### Computed elastic constant C12, minimum direct gap and shear modulus of crystals that contain fluorine

For 12 crystals that contain fluorine I calculated the elastic constant C12, minimum direct gap and shear modulus with PBEsol, running the calculations in GPAW. The results are in the table that follows.

```
crystal,structure,C12 (GPa),minimum direct gap (eV),shear modulus (GPa)
AlF3,R-3c,-42,7.7,60.8
CsGeI2F,P4/mmm,6,0.5,15.5
CsKPdF6,F-43m,11,2.3,7.5
Cs2NaInF6,Fm-3m,26,5.6,20.0
Cs2InAgF6,Fm-3m,40,1.9,13.4
Cs2GaAgF6,Fm-3m,44,2.4,14.7
BaF2,fluorite,44,6.8,24.8
RbMgF3,cubic perovskite,45,7.3,47.1
Ba2CaF6,P-3m1,55,6.5,24.7
LaAgF4,R-3m,57,2.3,18.5
BaCaF4,R-3m,59,6.7,25.4
BaCdF4,R-3m,77,4.3,12.8
```

Crystals with a larger minimum direct gap mostly have a higher shear modulus as well. BaCdF4 and CsGeI2F go against this: with 4.3 eV against 0.5 eV, BaCdF4 has the larger minimum direct gap, while its shear modulus (12.8 GPa) is lower than that of CsGeI2F (15.5 GPa).